Below are 8 point defects in crystals that contain magnesium with their maximum shift of a host atom, gap between filled and empty levels and defect formation energy. All values are calculated, with PBEsol in the unnamed plane-wave code.

| crystal | crystal structure | defect | max. shift of a host atom (Å) | gap between filled and empty levels (eV) | defect formation energy (eV) |
|---|---|---|---|---|---|
| MgCdI4 | – | Mg-on-Cd antisite, sheet, cell of 36 atoms | 0.1 | 2.40 | −1.529 |
| MgZnCd2Te3Se | P1 | H interstitial, cell of 33 atoms | 0.3 | 0.00 | 1.788 |
| Mg2ZnO3 | P-3m1 | O vacancy (next to 3 Mg and 3 Zn), cell of 23 atoms | 0.1 | 1.92 | 5.276 |
| MgHgTeSe | R3m | F interstitial, cell of 29 atoms | 0.5 | 0.00 | −3.447 |
| Mg3Sb2 | P-3m1 | Li interstitial, cell of 46 atoms | 0.1 | 0.00 | −0.215 |
| Mg2VO3 | Immm | O vacancy (site 2 of 2), cell of 47 atoms | 0.1 | 1.10 | 5.789 |
| Mg2SnS3 | Immm | Sn vacancy, cell of 29 atoms | 0.1 | 0.13 | 0.173 |
| Mg2AsI | P3m1 | I vacancy, −0.75% biaxial strain in the (0001) plane, cell of 35 atoms | 0.7 | 0.00 | 3.366 |

Crystals with a larger maximum shift of a host atom mostly have a smaller gap between filled and empty levels. I consider only neutral defects, with energies given for atoms exchanged with the pure elements.